Table of band gaps for crystals of space group Cm

For 9 crystals of space group Cm, band gaps were computed at the revTPSS level with VASP 6.6.1, as listed below. All geometries come from a prior relaxation with LDA. The column of mean atomic mass was taken from the formulas, not computed.

| crystal | band gap (eV) | mean atomic mass (u) |
|---|---|---|
| TaNbN2 | 0.0 | 75.5 |
| Cs2Ge2I3Br3 | 0.3 | 103.1 |
| Cs2Ge2Br3Cl3 | 0.3 | 75.7 |
| AlIn3As4 | 0.5 | 83.9 |
| GaAlAs2 | 1.2 | 61.6 |
| ScAlN2 | 1.3 | 25.0 |
| ScInN2 | 1.4 | 46.9 |
| Al3B5N8 | 1.8 | 15.4 |
| ScGaN2 | 2.0 | 35.7 |

As a rule, the entries with larger band gaps show lower mean atomic masses. The trend breaks for AlIn3As4 and TaNbN2. Although the band gap of AlIn3As4 is larger, at 0.5 eV against 0.0 eV, its mean atomic mass of 83.9 u is higher than the 75.5 u of TaNbN2.

The 3 crystals that contain scandium have a mean band gap of 1.6 eV, the others one of 0.7 eV. The band gap ranges from 0.0 eV for TaNbN2 to 2.0 eV for ScGaN2. The series ScAlN2 1.3 eV, ScGaN2 2.0 eV, ScInN2 1.4 eV shows the band gap going up and down along the group.